# Crystals that contain carbon compared by Poisson's ratio, Debye temperature, density and bulk modulus

For 7 crystals that contain carbon, the table gives the Poisson's ratio, Debye temperature, density and bulk modulus that PET-OMat-S calculations in UPET yield.

\begin{tabular}{lrrrrr}
\hline
crystal & structure & Poisson's ratio & elastic Debye temperature (K) & density (g/cm³) & bulk modulus (GPa) \\
\hline
VInGeC & R3m & 0.439 & 163 & 5.3 & 70.7 \\
ZrGeSnC & P3m1 & 0.328 & 287 & 6.1 & 85.5 \\
Mg2Co3Ni3C2 & P4mm & 0.301 & 537 & 6.5 & 181.3 \\
Ta2Si3C5 & R3m & 0.278 & 553 & 7.0 & 195.9 \\
ZrHf2MoC4 & C2/m & 0.214 & 598 & 10.2 & 250.7 \\
TaNbCN & Pma2 & 0.293 & 541 & 11.3 & 308.6 \\
Ta2WCN2 & P-6m2 & 0.258 & 537 & 14.8 & 333.1 \\
\hline
\end{tabular}

- The Debye temperature ranges from 163 K for VInGeC to 598 K for ZrHf2MoC4.
- As a rule, the Debye temperature is lower where the Poisson's ratio is higher.
- TaNbCN runs against this tendency: its Poisson's ratio is higher than that of Ta2WCN2 (0.293 against 0.258), yet its Debye temperature is higher (541 K against 537 K).
- Crystals that contain tantalum, 3 in this table, reach a mean Debye temperature of 544 K, while the others average 396 K.